Listed below are 7 point defects in crystals that contain iron together with their change in volume per atom, maximum atomic spin moment, density of states near the Fermi level and distance to the site's neighbours. These values were obtained from PBEsol calculations in VASP.

| crystal | crystal structure | defect | change in volume (%) | max. spin moment of an atom (μB) | DOS within 0.4 eV of the Fermi level (states/eV per atom) | mean distance to neighbours (Å) |
|---|---|---|---|---|---|---|
| Fe3N | P6_322 | S-doped, cell of 24 atoms | 4.3 | 1.99 | 0.96 | 2.103 |
| FeNi6Pt | P4/mmm | 4.17% Au | 2.0 | 2.81 | 1.19 | 2.620 |
| Fe3Sn | P6_3/mmc | 16.7% Pb | 1.3 | 2.25 | 0.74 | 2.737 |
| FeNi3 | P4/mmm | 25% Ga, +2.4% biaxial strain in the (001) plane | 0.3 | 2.80 | 0.86 | 2.507 |
| KFe2As2 | I4/mmm | Co-doped, cell of 25 atoms | 0.1 | 1.24 | 0.76 | 2.290 |
| Fe | bcc | 12.5% Mn | -0.5 | 2.07 | 1.09 | 2.410 |
| VFeN2 | P-4m2 | Mn-doped, cell of 32 atoms | -0.9 | 0.07 | 0.81 | 1.813 |

The largest maximum atomic spin moment in the table belongs to FeNi6Pt with 4.17% Au (2.81 μB). The smallest belongs to Mn-doped VFeN2 (0.07 μB). A tendency is apparent: where the distance to the site's neighbours is larger, the maximum atomic spin moment is usually larger as well. The tendency is not followed by Fe3Sn with 16.7% Pb and FeNi6Pt with 4.17% Au. Here Fe3Sn with 16.7% Pb has the larger distance to the site's neighbours, 2.737 Å compared with 2.620 Å, while its maximum atomic spin moment of 2.25 μB is smaller than the value of 2.81 μB for FeNi6Pt with 4.17% Au.